### Computed effective electron mass, density and band gap for crystals that contain sulfur

Here we collect effective electron mass, density and band gap of 7 crystals that contain sulfur, each value calculated with rev-vdW-DF2 using CP2K 2026.2.

```
crystal    structure  electron mass (mₑ)  density (g/cm³)  band gap (eV)
NbReSe2S2         Cm               0.635             7.03           0.50
W3MoTe4S4         Pm               0.541             8.01           0.37
HfS2        P4_2/nmc               0.457             6.67           0.73
W3MoS12           P4               0.431             4.41           0.87
PtSnS4          C2/m               0.412             5.75           0.58
WMoS6           P4cc               0.407             4.05           0.88
GeSnS4        I4_1/a               0.179             3.64           0.72
```

We see a general tendency for a higher density to go with a smaller band gap. W3MoS12 and GeSnS4 do not fit the tendency. With the higher density (4.41 g/cm³ against 3.64 g/cm³), W3MoS12 still has the larger band gap (0.87 eV against 0.72 eV).